## Calculated density and lattice parameter a of crystals of space group Fm-3m that contain lead

This table brings together 8 crystals of space group Fm-3m that contain lead and reports their density and lattice parameter a, which we compute with HSE06 in VASP 6.6.1. The mean atomic mass does not come from the calculations but follows directly from the formula.

```
crystal    density (g/cm³)  a (Å)  mean atomic mass (u)
CaGe2PbO6            7.471   7.57                 48.85
SrGe2PbO6            7.997   7.64                 53.61
BaGe2PbO6            8.402   7.74                 58.58
Ba2TiPbO6            7.441   8.24                 62.57
NbAlPb2O6            8.731   7.83                 63.03
ScTaPb2O6            9.100   8.13                 73.63
RuPb2BiO6            9.279   8.37                 82.04
SrYPb6               9.889   9.84                177.47
```

The mean atomic mass and the lattice parameter a mostly rise together in this table. Compare NbAlPb2O6 with Ba2TiPbO6: the mean atomic mass of NbAlPb2O6, 63.03 u, exceeds that of Ba2TiPbO6, 62.57 u, yet the lattice parameter a of NbAlPb2O6, 7.83 Å, is smaller than the 8.24 Å of Ba2TiPbO6. The 3 crystals that contain germanium have a mean lattice parameter a of 7.65 Å, the others one of 8.48 Å.